## Table of surface energy, mean nearest-neighbour distance, band gap and electron affinity for films with (110) faces

The table below lists the surface energy, mean nearest-neighbour distance, band gap and electron affinity of 11 films with (110) faces, calculated with r2SCAN in the unnamed plane-wave code.

| crystal | crystal structure | film | surface energy (J/m²) | mean nearest-neighbour distance (Å) | band gap (eV) | electron affinity (eV) |
|---|---|---|---|---|---|---|
| Si4GeC(110) | P-1 | 13.8 Å | 2.1 | 2.01 | 0.25 | 4.771 |
| AlWO4(110) | C2/m | 9.7 Å | 1.6 | 1.86 | 1.32 | 4.237 |
| GaAlAs2(110) | I-42d | 14.0 Å | 0.8 | 2.44 | 1.15 | 4.236 |
| TiNiGe(110) | half-Heusler | 11.9 Å | 2.4 | 2.38 | 0.28 | 3.991 |
| LiGe2N3(110) | Cmc2_1 | 14.3 Å | 1.5 | 1.84 | 2.98 | 2.907 |
| CuI(110) | zinc blende | 14.8 Å | 0.1 | 2.57 | 1.93 | 2.878 |
| ZnCN2(110) | I-42d | 12.4 Å | 0.4 | 1.40 | 3.48 | 2.826 |
| Ti3Pb2O8(110) | C2/m | 5.3 Å | 0.7 | 1.92 | 3.11 | 2.736 |
| YPO4(110) | I4_1/amd | 12.2 Å | 1.1 | 1.67 | 5.51 | 2.163 |
| MgO(110) | rock salt | 14.9 Å | 2.5 | 2.06 | 2.75 | 2.086 |
| LiF(110) | rock salt | 10.1 Å | 0.9 | 1.93 | 6.95 | 0.608 |

The electron affinity ranges from 0.608 eV for LiF(110) to 4.771 eV for Si4GeC(110). In most cases, the crystal with the larger band gap has the smaller electron affinity. Compare ZnCN2(110) and MgO(110): ZnCN2(110) has a larger band gap, 3.48 eV against 2.75 eV, and still its electron affinity of 2.826 eV is larger than the 2.086 eV of MgO(110). Averaged over the 3 crystals that contain germanium, the electron affinity is 3.890 eV. For the rest it is 2.721 eV.